## Computed band gaps of crystals that contain nitrogen

We calculated band gaps for 10 crystals that contain nitrogen with HSE03 in the unnamed plane-wave code, and the results are collected in the table below. Before these calculations, the structures were relaxed with a different method, PBEsol. Keep in mind that the mean atomic mass is taken from the formula rather than calculated.

```
crystal      structure  band gap (eV)  mean atomic mass (u)
Al2Ga2Sb2PN         P2            0.0                 60.24
Al4GaP7N12        P3m1            0.0                 23.44
CrWMoN3            R32            0.0                 62.30
Hg3BN3          P4/mmm            0.0                 93.51
Sc3AlN4           C2/m            1.1                 27.23
Al4GaIn7N12       P3m1            1.4                 47.89
B3PC6N2             P1            2.6                 13.62
ScInN2            R-3m            2.9                 46.95
Al4GaB7N12        P3m1            3.8                 17.56
ScAl3N4           P3m1            4.1                 22.74
```

For band gap, the mean is 2.7 eV across the 3 crystals that contain scandium and 1.1 eV across the others. In most cases a larger band gap goes along with a lower mean atomic mass. Al4GaIn7N12 and Al4GaP7N12 are a case where it does not hold. Al4GaIn7N12 has 1.4 eV for band gap and Al4GaP7N12 has 0.0 eV, yet the mean atomic mass of Al4GaIn7N12 is higher, at 47.89 u against 23.44 u.